The table lists the basal-plane product of resistivity and mean free path and density of states near the Fermi level of 6 crystals that contain strontium, which I calculated with PBEsol in VASP 6.6.1.

| crystal | basal-plane product of resistivity and mean free path (×10⁻¹⁶ Ω m²) | DOS within 0.2 eV of the Fermi level (states/eV per atom) |
|---|---|---|
| SrMg2Si2 (P-3m1) | 11.73 | 0.9 |
| SrGa2Ag3 (P6/mmm) | 15.62 | 0.5 |
| SrCu2Sb2 (P-3m1) | 17.13 | 0.4 |
| SrAlGe (P-6m2) | 16.58 | 0.4 |
| SrAl4 (I4/mmm) | 16.20 | 0.3 |
| SrAl2Ge2 (P-3m1) | 66.88 | 0.1 |

Of all entries, SrMg2Si2 shows the highest density of states near the Fermi level, at 0.9 states/eV per atom, while the lowest density of states near the Fermi level belongs to SrAl2Ge2, at 0.1 states/eV per atom. Most crystals with a larger basal-plane product of resistivity and mean free path have a lower density of states near the Fermi level. This does not hold for SrCu2Sb2 and SrAl4. With 17.13 ×10⁻¹⁶ Ω m² against 16.20 ×10⁻¹⁶ Ω m², SrCu2Sb2 has the larger basal-plane product of resistivity and mean free path, yet its density of states near the Fermi level is higher: 0.4 states/eV per atom against 0.3 states/eV per atom. The mean density of states near the Fermi level is 0.3 states/eV per atom for the 3 crystals that contain aluminium and 0.6 states/eV per atom for the remaining ones.